We calculated minimum optical phonon frequency and formation energy for 8 crystals of space group Cmc2_1 that contain oxygen with SevenNet-l3i5 in SevenNet 0.13.0, and the results are collected in the table below.

| crystal | min. optical phonon at Γ (cm⁻¹) | formation energy (eV/atom) |
|---|---|---|
| CuGeO2 | 43.24 | −0.74 |
| TiTaO4 | −52.31 | −2.72 |
| Cu2SiO3 | 58.08 | −1.45 |
| Si2P2O | 113.72 | −0.76 |
| SiSb2O5 | −32.54 | −1.82 |
| Si2As2O | 69.73 | −0.64 |
| ScTaO4 | 28.62 | −3.07 |
| SiAs2O5 | 68.30 | −1.70 |

Si2As2O comes out on top for formation energy with −0.64 eV/atom, while ScTaO4 sits at the bottom with −3.07 eV/atom. Sorting by minimum optical phonon frequency mostly sorts by formation energy as well: crystals with a higher minimum optical phonon frequency generally show a higher formation energy. The trend breaks for SiAs2O5 and CuGeO2. With 68.30 cm⁻¹ against 43.24 cm⁻¹, the minimum optical phonon frequency of SiAs2O5 is higher, while its formation energy of −1.70 eV/atom is lower than the −0.74 eV/atom of CuGeO2. The 5 crystals that contain silicon have a mean formation energy of −1.27 eV/atom, against −2.18 eV/atom for the rest.

The phonon table follows the usual convention of writing imaginary frequencies as negative numbers. Any such entry means this form of the structure is not stable.